Listed below are 11 crystals of space group Im-3 together with their net spin moments per atom, as calculated with r2SCAN using VASP. The crystal structures used in these calculations had previously been relaxed with PBE+U. The mean atomic mass follows from the chemical formula, so it does not depend on the calculations.

```
crystal      mean atomic mass (u)  net moment per atom (μB)
YFe4Ni3O12                     34                      1.02
LiMn4Co3O12                    30                      1.00
LiMn3Co4O12                    30                      0.90
Mn4Ni3AuO12                    39                      0.85
LuMn3Ni4O12                    38                      0.80
BaMn4Zn3O12                    37                      0.60
Cr4CdSb3O12                    44                      0.55
SrCo3Ru4O12                    43                      0.55
Ni3Sn4PbO12                    53                      0.30
SrMn3Sn4O12                    46                      0.25
SrMn3Pt4O12                    61                      0.25
```

In general, a higher mean atomic mass goes with a smaller net spin moment per atom, although the trend is not strict. Mn4Ni3AuO12 and BaMn4Zn3O12 run against this tendency. Mn4Ni3AuO12 has the higher mean atomic mass of the two (39 u and 37 u), while its net spin moment per atom is larger (0.85 μB and 0.60 μB).

Calculations such as these cannot establish that every crystal here can be made, and some of the crystals exist only on paper.